The table lists the surface energy and work function of 11 films that contain copper, calculated with LDA in VASP.

```
crystal            crystal structure    film  surface energy (J/m²)  work function (eV)
V2CuO6(100)                      P-1  13.3 Å                    0.7               6.534
Cu3PdAs2(001)                  P-4m2  17.7 Å                    1.0               5.020
In2CuIrSn2(11-20)               R-3m   6.7 Å                    0.9               4.619
CuPt(110)                       P4mm   3.9 Å                    2.3               5.786
CoCuAg(110)                     I4mm   3.7 Å                    1.7               5.072
NiCu4(100)                      C2/m   3.6 Å                    2.2               5.201
Be3Cu(001)                      C2/m  19.3 Å                    2.4               4.633
CuS(001)                        Cmcm  13.2 Å                    0.8               4.001
Ti2CoCu(010)                  P2_1/m   6.0 Å                    2.0               3.730
NiCu(110)                     P4/mmm   6.9 Å                    2.4               5.212
CuPtSn2(10-10)                 P-3m1  10.6 Å                    1.1               4.600
```

Of all entries, V2CuO6(100) has the largest work function, at 6.534 eV, and Ti2CoCu(010) the smallest, at 3.730 eV. Comparing surface energy with work function across the table reveals no clear pattern.